The table lists the volume per atom, band gap, density and density of states near the Fermi level of 6 crystals of two elements, as calculated with LDA in the unnamed plane-wave code.

| crystal | volume per atom (Å³) | band gap (eV) | density (g/cm³) | DOS within 0.2 eV of the Fermi level (states/eV per atom) |
|---|---|---|---|---|
| Mn3Ir (P6_3/mmc) | 11.03 | 0.0 | 13.4 | 1.037 |
| CoAg (R-3m) | 13.20 | 0.0 | 10.5 | 1.199 |
| Mn3Sn (P6_3/mmc) | 12.75 | 0.0 | 9.2 | 1.423 |
| FeCo (CsCl type) | 10.57 | 0.0 | 9.0 | 0.925 |
| Mn3Ga (P6_3/mmc) | 10.91 | 0.0 | 8.9 | 1.473 |
| MoP (WC type) | 13.92 | 0.0 | 7.6 | 0.379 |

The density of states near the Fermi level does not follow the density in any clear way here. For FeCo and Mn3Ga, the densities of 9.0 g/cm³ and 8.9 g/cm³ are close, whereas the densities of states near the Fermi level, 0.925 states/eV per atom and 1.473 states/eV per atom, are not.

Measured band gaps are usually larger than those calculated with LDA.